Crystals of space group P-3m1: band gaps

This table presents the band gaps of 7 crystals of space group P-3m1. The values were computed with PBE0@PBE using GPAW. The underlying structures are those obtained from an earlier relaxation with PBEsol. The mean atomic mass is not a result of the calculations but follows directly from the chemical formula.

| crystal | mean atomic mass (u) | band gap (eV) |
|---|---|---|
| YF3 | 36.48 | 10.7 |
| Sr3Hf2SnO9 | 58.84 | 6.8 |
| Y2O3 | 45.16 | 6.7 |
| Ba3ZrSn2O9 | 58.98 | 5.3 |
| Al2GaN3 | 27.62 | 4.9 |
| BaSr2S3 | 68.12 | 3.9 |
| YAl2N3 | 30.82 | 2.5 |

The extremes of the band gap in this set are YF3, at 10.7 eV, and YAl2N3, at 2.5 eV, the former being the largest and the latter the smallest. Within this set, the band gap does not follow the mean atomic mass in any recognizable way.